Calculated values of transverse speed of sound and volume per atom for crystals that contain chlorine

This brief records the transverse speed of sound and volume per atom calculated for 13 crystals that contain chlorine. All values came from MACE-MPA-0 calculations run in MACE.

```
crystal	structure	transverse speed of sound (km/s)	volume per atom (Å³)
Li6BrClO2	P4/mmm	3.97	12.4
MgZr2P3Cl	P4/mmm	3.79	20.4
Sc2PCl3	P4/mmm	3.48	23.3
Li10PNCl4	Pm	3.32	16.3
La2B4BrClO8	P1	2.74	14.3
Li6CdCl8	Fm-3m	2.65	19.1
MgZr2As3Cl	P4/mmm	2.64	22.3
Mg2PCl	R3m	2.14	25.4
La2Te2BrCl	Pmc2_1	2.07	29.6
La2Br3Cl3	P-6	1.89	29.5
ZnGeCl6	R-3	1.81	23.5
ZnCl2	I-42d	1.36	29.7
CsRbICl	P4mm	1.12	49.5
```

The volume per atom mostly fell as the transverse speed of sound rose across the table. MgZr2P3Cl and La2B4BrClO8 went against this tendency. MgZr2P3Cl had the higher transverse speed of sound (3.79 km/s against 2.74 km/s), yet its volume per atom (20.4 Å³) was larger than that of La2B4BrClO8 (14.3 Å³).

The calculations gave no information on whether each crystal can actually be made. Some of them exist only on paper.